Values of densities of states near the Fermi level for crystals of space group P6_3/mmc

Calculations with LDA in FLEUR gave densities of states near the Fermi level for 13 crystals of space group P6_3/mmc. The table collects the results. Relaxation of the structures was done separately, with PBEsol. No calculation enters the mean atomic mass. It is fixed by the composition.

\begin{tabular}{lrr}
\hline
crystal & mean atomic mass (u) & DOS within 0.2 eV of the Fermi level (states/eV per atom) \\
\hline
BaHgP & 123.0 & 0.82 \\
Rh3W & 123.1 & 0.74 \\
Ni2Ge & 63.3 & 0.60 \\
Mo2AlC & 57.7 & 0.49 \\
Ti2AlN & 34.2 & 0.46 \\
NbC & 52.5 & 0.46 \\
LuAl3 & 64.0 & 0.42 \\
CdCuSi & 68.0 & 0.39 \\
MoN & 55.0 & 0.38 \\
Cd & 112.4 & 0.31 \\
InAu2 & 169.6 & 0.26 \\
Hf2InC & 121.0 & 0.24 \\
Li2Pt & 69.7 & 0.15 \\
\hline
\end{tabular}

The density of states near the Fermi level ranges from 0.15 states/eV per atom for Li2Pt to 0.82 states/eV per atom for BaHgP. Sorting the table by the density of states near the Fermi level does not bring the mean atomic masses into any clear order.